# Calculated work function, maximum atomic spin moment and density of states near the Fermi level for films that contain iron

For 8 films that contain iron I calculated the work function, maximum atomic spin moment and density of states near the Fermi level with revPBE, using GPAW 26.7.0, and collected the results below. Structures: relaxed earlier with PBE, then used as they were.

| crystal | crystal structure | film | work function (eV) | max. spin moment of an atom (μB) | DOS within 0.2 eV of the Fermi level (states/eV per atom) |
|---|---|---|---|---|---|
| FeCo2Ni2Pd(001) | – | 12 Å, Pd at the surface | 4.8 | 2.746 | 1.028 |
| FeRh2Sb(100) | I4/mmm | 8.1 Å | 4.3 | 3.057 | 0.781 |
| NaFeAs(100) | – | 8 Å, As at the surface | 3.1 | 1.998 | 0.484 |
| Fe2Ni(001) | I4/mmm | 22.2 Å | 4.5 | 2.796 | 0.855 |
| Na2Fe2SnAs(100) | – | 8 Å, Sn at the surface | 3.4 | 2.159 | 0.862 |
| FeCuSeO(11-20) | P3m1 | 3.5 Å | 4.7 | 3.116 | 0.888 |
| Na2GaFe2As(100) | – | 8 Å, Ga at the surface | 3.2 | 2.357 | 0.692 |
| FeCoNi(001) | – | 12 Å, Fe at the surface | 4.9 | 2.870 | 0.903 |

As a rule, though with exceptions, the work function is larger where the density of states near the Fermi level is higher. This does not hold for FeCo2Ni2Pd(001) and FeCoNi(001), though: the density of states near the Fermi level of FeCo2Ni2Pd(001) is higher (1.028 states/eV per atom compared with 0.903 states/eV per atom), yet its work function is smaller than that of FeCoNi(001) (4.8 eV compared with 4.9 eV). FeCo2Ni2Pd(001) has the highest density of states near the Fermi level in the table at 1.028 states/eV per atom, and NaFeAs(100) the lowest at 0.484 states/eV per atom. Mean density of states near the Fermi level: 0.679 states/eV per atom for the 3 crystals that contain sodium, 0.891 states/eV per atom for all others.